### Computed band gap, electron affinity and surface energy of films with (10-10) faces

For 7 films with (10-10) faces, the band gap, electron affinity and surface energy were calculated with r2SCAN+D3(BJ) in the unnamed code. The results are given below.

| crystal | crystal structure | film | band gap (eV) | electron affinity (eV) | surface energy (J/m²) |
|---|---|---|---|---|---|
| Li2SnF6(10-10) | P-31m | 8.7 Å | 6.543 | 2.80 | 0.49 |
| H4NF(10-10) | P6_3mc | 11.3 Å | 6.403 | 0.69 | 0.23 |
| AlCuO2(10-10) | P6_3/mmc | 7.4 Å | 1.680 | 3.08 | 1.42 |
| ScInN2(10-10) | R-3m | 3.8 Å | 0.629 | 3.81 | 2.13 |
| CdCN2(10-10) | R-3m | 6.1 Å | 0.810 | 4.59 | 0.93 |
| Mg2SnS3(10-10) | P-3m1 | 13.1 Å | 1.264 | 2.94 | 0.87 |
| In6SbAs2P3(10-10) | P31m | 19.5 Å | 0.897 | 4.10 | 0.65 |

The electron affinity mostly decreases as the band gap increases, with some exceptions. One exception is Li2SnF6(10-10) compared with H4NF(10-10). Its band gap of 6.543 eV exceeds the 6.403 eV of H4NF(10-10), while its electron affinity of 2.80 eV is larger than the 0.69 eV of H4NF(10-10).